## Calculated minimum direct gap and electron affinity of films that contain cadmium

For 9 films that contain cadmium, the minimum direct gap and electron affinity were calculated with PBE, using VASP, and are collected in the table that follows. It should be mentioned that the crystal structures had been relaxed with PBEsol before these values were calculated.

| crystal | crystal structure | film | minimum direct gap (eV) | electron affinity (eV) |
|---|---|---|---|---|
| Cd4HgTe5(100) | Imm2 | 9.2 Å | 1.3 | 3.91 |
| CdGeP2(110) | I-42d | 4.0 Å | 1.3 | 4.35 |
| Cd3TeSeS(11-20) | P3m1 | 8.7 Å | 1.4 | 4.10 |
| Cd2TeSe(11-20) | R3m | 6.7 Å | 1.5 | 3.90 |
| CdSe(10-10) | wurtzite | 3.7 Å | 1.8 | 3.78 |
| Mg2ZnCdO4(11-20) | P3m1 | 5.0 Å | 1.8 | 3.76 |
| CdSbS2Br(010) | C2/m | 7.8 Å | 1.9 | 4.21 |
| CdPbO2(010) | P2_1/m | 6.0 Å | 2.2 | 2.94 |
| Mg2CdO3(110) | I4/mmm | 6.7 Å | 2.2 | 3.11 |

For the 3 crystals that contain oxygen, the mean minimum direct gap amounts to 2.1 eV, compared with 1.5 eV for the remainder of the table. In most cases, the crystals whose minimum direct gap is larger are those whose electron affinity is smaller. One exception is CdSbS2Br(010). Its minimum direct gap of 1.9 eV exceeds the 1.5 eV of Cd2TeSe(11-20), while its electron affinity, at 4.21 eV, is larger than that of Cd2TeSe(11-20), at 3.90 eV.